### Calculated elastic constant C33, bulk modulus and elastic constant C44 for crystals of space group P-4m2

I ran 13 crystals of space group P-4m2 through SIESTA at the WC level. The table gives their elastic constant C33, bulk modulus and elastic constant C44.

| crystal | C33 (GPa) | bulk modulus (GPa) | C44 (GPa) |
|---|---|---|---|
| LiAgSnSb2 | 53.3 | 47.75 | 16.84 |
| TlCuS2 | 78.2 | 63.68 | 26.79 |
| GaInP2 | 109.2 | 71.81 | 49.77 |
| AlInSbP | 85.4 | 59.65 | 36.52 |
| MgHgS2 | 60.9 | 57.05 | 22.52 |
| MgZnO2 | 142.8 | 131.51 | 65.38 |
| Si3Ge | 141.5 | 84.75 | 69.86 |
| ZnCdO2 | 144.9 | 126.86 | 33.46 |
| MgCdO2 | 124.1 | 107.74 | 45.56 |
| MgZnCd2O4 | 131.8 | 116.68 | 33.74 |
| Ga3CuP2Se2 | 111.3 | 75.76 | 46.53 |
| TlCuTe2 | 55.7 | 43.92 | 22.09 |
| Si3Sn | 120.4 | 74.42 | 55.39 |

If you sort by elastic constant C33, the bulk modulus mostly rises along with it. A higher elastic constant C33 tends to mean a higher bulk modulus. Compare AlInSbP with TlCuS2. AlInSbP has a higher elastic constant C33 (85.4 GPa against 78.2 GPa). Its bulk modulus, though, is lower: 59.65 GPa against 63.68 GPa. For Si3Ge the elastic constant C33 is 141.5 GPa, for MgZnO2 it is 142.8 GPa, so nearly the same. The bulk modulus is 84.75 GPa for Si3Ge but 131.51 GPa for MgZnO2. One caveat: some of these crystals exist only on paper. Whether all of them can be made is not shown by these calculations.